This table holds calculated distance to the site's neighbours and change in volume per atom for 13 point defects in crystals that contain silicon. The calculations used MACE-MPA-0 and were run in MACE.

```
crystal     crystal structure                      defect  mean distance to neighbours (Å)  change in volume (%)
Si3Ge4                   Imm2                    16.7% As                            2.499                 1.361
ZrTiMoSi6                  P2   Y-doped, cell of 36 atoms                            2.803                 1.211
SiGeO4               P2_12_12  Ga-doped, cell of 24 atoms                            1.968                 0.963
NiRuSi2                Pmn2_1                    6.25% Al                            2.519                 0.462
W4Si7Ge                  Amm2  Zn-doped, cell of 36 atoms                            2.656                 0.392
ZrTi2NbSi8                 Cm  Ge-doped, cell of 48 atoms                            2.574                 0.331
RuSi                    P2_13                    6.25% Ir                            2.717                 0.163
W2Si3Ge                    Cm                    16.7% Ga                            2.664                -0.027
Si5Sn                    P3m1  In-doped, cell of 24 atoms                            2.554                -0.074
SiGeSn2                  P3m1  Ga-doped, cell of 32 atoms                            2.589                -1.329
Si3Sn                   P-4m2  Ga-doped, cell of 32 atoms                            2.434                -1.453
Si2Ge2SnC                P3m1  Ga-doped, cell of 36 atoms                            1.927                -2.124
Na2Al2SiGe               P4mm  Zr-doped, cell of 24 atoms                            3.231                -3.672
```

In this table, the change in volume per atom and the distance to the site's neighbours show no clear relation. At the top of the distance to the site's neighbours range is Zr-doped Na2Al2SiGe with 3.231 Å, and at the bottom is Ga-doped Si2Ge2SnC with 1.927 Å.